## Calculated Fermi velocity, lattice parameter a and density of crystals of space group F-43m that contain palladium

Listed below are 6 crystals of space group F-43m that contain palladium with their Fermi velocity, lattice parameter a and density. All values were calculated with r2SCAN+rVV10, using VASP 6.6.1.

| crystal | mean Fermi velocity (×10⁵ m/s) | a (Å) | density (g/cm³) |
|---|---|---|---|
| InAuPdBi | 5.32 | 6.964 | 12.333 |
| InAuPdSn | 7.62 | 6.812 | 11.280 |
| InCuAgPd | 11.69 | 6.332 | 10.273 |
| CuAgPdSn | 11.19 | 6.354 | 10.265 |
| Li2InPd | 9.32 | 6.340 | 6.129 |
| Li2AlPd | 8.94 | 6.053 | 4.411 |

The lattice parameter a ranges from 6.053 Å for Li2AlPd to 6.964 Å for InAuPdBi. The lattice parameter a and the density broadly rise together in this table. Not every pair follows the tendency. CuAgPdSn has a larger lattice parameter a than InCuAgPd (6.354 Å and 6.332 Å), but its density is lower (10.265 g/cm³ and 10.273 g/cm³). InCuAgPd (6.332 Å) and Li2InPd (6.340 Å) are close in lattice parameter a, yet their density values, 10.273 g/cm³ and 6.129 g/cm³, differ clearly.